This table gives calculated mean nearest-neighbour distance, formation energy and effective electron mass for 7 crystals of space group C2/m. The method is r2SCAN, and the program is VASP 6.6.1. Unlike the other columns, the mean atomic mass comes from the chemical formula, not from the calculations.

```
crystal     mean atomic mass (u)  mean nearest-neighbour distance (Å)  formation energy (eV/atom)  electron mass (mₑ)
LaLuO3                      72.4                                 2.26                      -3.743                 1.2
LiGaSiO4                    24.1                                 1.73                      -2.512                 0.4
KTlPb2I6                   141.9                                 3.29                      -1.100                 0.4
In2O3                       55.5                                 2.09                      -1.790                 0.2
CdSnO3                      55.8                                 2.07                      -1.567                 0.2
Cd3SiGe2N6                  49.6                                 2.08                       0.079                 0.2
HfTiSn2S8                   60.0                                 2.50                      -1.024                 0.3
```

The mean nearest-neighbour distance and the mean atomic mass tend to rise together: a larger mean nearest-neighbour distance usually comes with a higher mean atomic mass. The tendency does not hold for In2O3 and CdSnO3. The mean nearest-neighbour distance of In2O3 is larger (2.09 Å against 2.07 Å), but its mean atomic mass is lower (55.5 u against 55.8 u). KTlPb2I6 has the largest mean nearest-neighbour distance in the table, 3.29 Å, and LiGaSiO4 has the smallest, at 1.73 Å.